### Films with (110) faces that contain vanadium and their work function and density of states near the Fermi level

The following table gives work function and density of states near the Fermi level for 12 films with (110) faces that contain vanadium. Each value is a calculated one. The method is PBE, and the program is GPAW 26.7.0. The geometries come from an earlier relaxation with PBEsol.

| crystal | crystal structure | film | work function (eV) | DOS within 0.2 eV of the Fermi level (states/eV per atom) |
|---|---|---|---|---|
| V(110) | bcc | 4.2 Å | 4.7 | 1.747 |
| TiV2W(110) | Heusler | 8.7 Å | 4.6 | 1.597 |
| VIr(110) | – | 8 Å, Ir at the surface | 4.8 | 1.323 |
| V2PtIr(110) | – | 8 Å, Pt at the surface | 4.8 | 1.256 |
| V2AlIr(110) | – | 8 Å, Al at the surface | 4.4 | 1.025 |
| V2Ni3Pt3Si3Ge(110) | – | 7 Å, V at the surface | 4.7 | 0.803 |
| VBeOs4Si2(110) | – | 8 Å, V at the surface | 4.8 | 0.686 |
| TiVSi4(110) | F222 | 8.1 Å | 4.1 | 0.641 |
| VZn2Au(110) | P4/mmm | 7.7 Å | 4.4 | 0.536 |
| Nb3VC4(110) | – | 13 Å, V at the surface | 4.3 | 0.517 |
| Ta2VC3(110) | I4/mmm | 8.7 Å | 3.7 | 0.465 |
| TiVC2(110) | P4/mmm | 4.2 Å | 3.8 | 0.432 |

Crystals with a larger work function mostly have a higher density of states near the Fermi level as well. VBeOs4Si2(110) and TiV2W(110) break the pattern. The work function is 4.8 eV for VBeOs4Si2(110) and 4.6 eV for TiV2W(110). The density of states near the Fermi level is 0.686 states/eV per atom for VBeOs4Si2(110) and 1.597 states/eV per atom for TiV2W(110), so that of VBeOs4Si2(110) is lower.

V2PtIr(110) likewise goes against the tendency when set beside V(110). Its work function of 4.8 eV exceeds the 4.7 eV of V(110). However, the density of states near the Fermi level of V2PtIr(110) is lower: 1.256 states/eV per atom, against 1.747 states/eV per atom for V(110). In this table, the density of states near the Fermi level of V(110) is the highest, at 1.747 states/eV per atom. That of TiVC2(110) is the lowest, at 0.432 states/eV per atom.